For 11 germanium-doped crystals, the gap between filled and empty levels, maximum atomic spin moment, change in volume per atom and distance to the site's neighbours were calculated with PBEsol using VASP. The results are tabulated below.

```
crystal   crystal structure                                                                defect  gap between filled and empty levels (eV)  max. spin moment of an atom (μB)  change in volume (%)  mean distance to neighbours (Å)
AlBO3                  R-3c                                            Ge-doped, cell of 40 atoms                                     0.488                              0.37                   3.5                            1.785
LaB2ClO4                P-1                                            Ge-doped, cell of 32 atoms                                     0.548                              0.32                   3.3                            1.814
Mg3BN3             P6_3/mmc                                            Ge-doped, cell of 42 atoms                                     0.000                              0.28                   4.2                            1.894
Na3BiO4                P2/c                                            Ge-doped, cell of 32 atoms                                     0.400                              0.38                  -2.6                            1.941
ScAl3O6                  R3                                            Ge-doped, cell of 40 atoms                                     0.162                              0.33                   0.0                            2.113
ZnSiN2                  R3m  Ge-doped, −1.2% biaxial strain in the (0001) plane, cell of 28 atoms                                     0.000                              0.24                   3.6                            2.221
AlGa2N3               I-4m2                                            Ge-doped, cell of 30 atoms                                     0.000                              0.24                   5.2                            2.279
AlN                wurtzite  Ge-doped, +2.4% biaxial strain in the (0001) plane, cell of 48 atoms                                     0.238                              0.28                   1.8                            2.286
Zr3Si3N8                 R3                                            Ge-doped, cell of 28 atoms                                     0.026                              0.11                   5.0                            2.376
Na3Sb              P6_3/mmc                                            Ge-doped, cell of 24 atoms                                     0.000                              0.21                  -0.9                            3.253
Sr4As2O              I4/mmm                                            Ge-doped, cell of 35 atoms                                     0.000                              0.22                   0.5                            3.360
```

In most cases, a crystal with a larger gap between filled and empty levels also showed a larger maximum atomic spin moment. Ge-doped Zr3Si3N8 and Ge-doped Mg3BN3 were one exception. Although Ge-doped Zr3Si3N8 had the larger gap between filled and empty levels (0.026 eV, against 0.000 eV for Ge-doped Mg3BN3), its maximum atomic spin moment of 0.11 μB was smaller than the 0.28 μB of Ge-doped Mg3BN3. For the 5 crystals that contain oxygen, the mean gap between filled and empty levels came to 0.320 eV. For the remaining crystals it came to 0.044 eV.